# Computed formation energy and mean nearest-neighbour distance across crystals of three elements

This table covers 14 crystals of three elements. It shows formation energy and mean nearest-neighbour distance. Each value is a MACE-MPA-0 result from MACE.

```
crystal,structure,formation energy (eV/atom),mean nearest-neighbour distance (Å)
LaTiO3,Pnma,-3.38,2.114
Sr2SO,Pmma,-2.28,2.724
TiCO4,F-43m,-2.08,1.448
Th2MnN3,Immm,-1.42,2.150
K4Bi2O5,Amm2,-1.39,2.331
ZrTiS4,C2/m,-1.26,2.397
TaNb3N4,Pmmm,-0.94,2.175
NbVP2,Imm2,-0.88,2.432
Ca3Zn4As4,Immm,-0.60,2.713
Pt6Si2Ge,P-62m,-0.51,2.445
AlFeCo2,P4/mmm,-0.31,2.465
LiGa2Ag,Heusler,-0.18,2.797
NbWMo,Fmm2,-0.07,2.738
In3Sb2As,P-3m1,-0.01,2.952
```

- In most cases, the mean nearest-neighbour distance is larger when the formation energy is higher. This is a tendency, not a law.
- One exception is TaNb3N4 compared with Sr2SO. The formation energy of TaNb3N4 is higher (−0.94 eV/atom against −2.28 eV/atom). Its mean nearest-neighbour distance, 2.175 Å, is still smaller than the 2.724 Å of Sr2SO.
- Group the crystals by whether they contain oxygen. There are 4 that do, with a mean formation energy of −2.28 eV/atom. The others have a mean of −0.62 eV/atom.